The table lists the mean nearest-neighbour distance and density of states near the Fermi level of 17 films with (111) faces, as calculated with LDA in VASP.

```
crystal	crystal structure	film	mean nearest-neighbour distance (Å)	DOS within 0.2 eV of the Fermi level (states/eV per atom)
CoSi2(111)	fluorite	18.3 Å	2.2798	0.469
Ni(111)	fcc	9.9 Å	2.4069	1.748
Al9Co5Ag6(111)	–	11 Å, Ag at the surface	2.4817	0.468
Al9Co5Sb6(111)	–	11 Å, Sb at the surface	2.5295	0.595
Al3Co(111)	–	11 Å, Al at the surface	2.5332	0.464
NiRu2(111)	–	13 Å, Ni at the surface	2.5376	1.471
W(111)	bcc	12.9 Å	2.6010	0.616
Ru(111)	–	13 Å, Ru at the surface	2.6029	1.215
RhRu2(111)	–	13 Å, Rh at the surface	2.6155	1.142
Cu2Au3(111)	–	12 Å, Cu at the surface	2.6357	0.307
PtSn2(111)	fluorite	11.3 Å	2.7345	0.410
Al2In4Au3(111)	–	11 Å, Al at the surface	2.7664	0.387
In2Au(111)	–	11 Å, In at the surface	2.8026	0.422
Au(111)	–	12 Å, Au at the surface	2.8596	0.304
LuMg3(111)	Cu3Au type	5.2 Å	3.0376	1.193
LiLuMg6(111)	–	10 Å, Li at the surface	3.0531	0.690
LuYMg6(111)	–	10 Å, Y at the surface	3.1003	0.765
```

Within this set, the density of states near the Fermi level gives no clear indication of the mean nearest-neighbour distance. Among the crystals listed, LuYMg6(111) has the largest mean nearest-neighbour distance, at 3.1003 Å, and CoSi2(111) the smallest, at 2.2798 Å.